# Computed defect formation energy and outward shift of the neighbours of selected point defects in crystals that contain gallium

This table gives calculated values of the defect formation energy and outward shift of the neighbours for 7 point defects in crystals that contain gallium. All calculations were carried out with PBE+D3(BJ) in the unnamed code.

```
crystal,crystal structure,defect,defect formation energy (eV),mean outward shift of neighbours (Å)
GaSe,R3m,"Se-on-Ga antisite (site 1 of 2), +2% biaxial strain in the (0001) plane, cell of 28 atoms",1.285,0.20
GaIn3TeSe3,P3m1,"In-on-Ga antisite, cell of 32 atoms",0.195,0.13
Ga3InTe2Se2,P3m1,"Ga-on-Te antisite (next to 3 Ga), cell of 32 atoms",2.019,0.01
GaIn3Te2Se2,P3m1,"Ga vacancy, cell of 31 atoms",1.991,-0.56
GaIn3Se2S2,P3m1,"In vacancy (site 2 of 3), +1.5% biaxial strain in the (0001) plane, cell of 31 atoms",2.559,-0.78
Al3Ga5Se8,P3m1,"Al vacancy (site 1 of 3), cell of 47 atoms",2.361,-0.30
GaTlSeS,P3m1,"Se vacancy (next to 3 Tl), cell of 31 atoms",0.898,-0.14
```

If the crystals are compared in pairs, the one with the larger outward shift of the neighbours usually has the lower defect formation energy. The trend does not hold everywhere. Compare the Se-on-Ga antisite in GaSe and the In-on-Ga antisite in GaIn3TeSe3, with an outward shift of the neighbours of 0.20 Å and 0.13 Å respectively. Although the Se-on-Ga antisite in GaSe has the larger outward shift of the neighbours, its defect formation energy of 1.285 eV is higher than the 0.195 eV found for the In-on-Ga antisite in GaIn3TeSe3. The Se-on-Ga antisite in GaSe has the largest outward shift of the neighbours in the table, at 0.20 Å, whereas the smallest outward shift of the neighbours belongs to the In vacancy in GaIn3Se2S2, at -0.78 Å. All defects are neutral, and their energies refer to atoms exchanged with the pure elements.